# Crystals of space group P3m1: elastic constant C11, elastic constant C33, mean nearest-neighbour distance and minimum optical phonon frequency

The values below are calculated, not measured. They give the elastic constant C11, elastic constant C33, mean nearest-neighbour distance and minimum optical phonon frequency of 7 crystals of space group P3m1, from PET-OMAD-S runs in UPET.

| crystal | C11 (GPa) | C33 (GPa) | mean nearest-neighbour distance (Å) | min. optical phonon at Γ (cm⁻¹) |
|---|---|---|---|---|
| AgAuI2 | 48.2 | 52 | 2.771 | 16.94 |
| Ga2InP3 | 125.8 | 144 | 2.383 | 50.46 |
| Ta2WMo2C5 | 529.0 | 702 | 2.191 | 80.64 |
| Ga2In4Sb5N | 57.8 | 98 | 2.564 | 22.51 |
| Li2Ga2HgAs | 56.0 | 71 | 2.661 | 56.80 |
| TiTa4WC6 | 496.0 | 446 | 2.193 | 60.52 |
| ZnBeHgTe3 | 71.0 | 97 | 2.564 | 18.11 |

In most cases, a crystal with a higher minimum optical phonon frequency also has a higher elastic constant C33. This is a tendency, not a law. Ga2In4Sb5N and Li2Ga2HgAs are a counterexample. With 56.80 cm⁻¹ against 22.51 cm⁻¹, Li2Ga2HgAs has the higher minimum optical phonon frequency. But its elastic constant C33 is lower: 71 GPa, against 98 GPa for Ga2In4Sb5N. The minimum optical phonon frequency ranges from 16.94 cm⁻¹ for AgAuI2 to 80.64 cm⁻¹ for Ta2WMo2C5.